**Computed mean nearest-neighbour distance and surface energy for films with (11-20) faces that contain chlorine**

The table lists mean nearest-neighbour distance and surface energy for 15 films with (11-20) faces that contain chlorine. All values were calculated with PET-OMAD-S in UPET.

```
crystal            crystal structure    film  mean nearest-neighbour distance (Å)  surface energy (J/m²)
Ti2NCl(11-20)                  P-6m2   4.5 Å                               2.1163                    1.3
LuYPCl(11-20)                    R3m   3.9 Å                               2.5988                    0.9
Ca2SbCl(11-20)                  P3m1   6.9 Å                               2.7934                    0.5
GeSnPCl(11-20)                   R3m   5.9 Å                               2.4782                    0.5
Ba2TlPCl2(11-20)               P-6m2   6.7 Å                               2.9699                    0.4
NaLiCl2(11-20)                  R-3m   5.6 Å                               2.5214                    0.4
Na2BrCl(11-20)                  R-3m  10.4 Å                               2.7820                    0.3
Na4TlBrCl4(11-20)               R-3m   8.1 Å                               2.7513                    0.3
NaAgBrCl(11-20)                  R3m   8.1 Å                               2.6394                    0.3
MgCdAsCl(11-20)                 P3m1   4.4 Å                               2.4693                    0.2
SrPbCl4(11-20)                  R-3m   5.0 Å                               2.7647                    0.2
Ca2BrCl3(11-20)                P-6m2   9.4 Å                               2.6446                    0.1
RbLaCl4(11-20)                  R-3m   7.6 Å                               2.8677                    0.1
Mg2BrCl3(11-20)                P-6m2   4.3 Å                               2.4323                    0.1
CuCl(11-20)                 wurtzite   7.5 Å                               2.2160                    0.0
```

In this table, the mean nearest-neighbour distance does not clearly track the surface energy.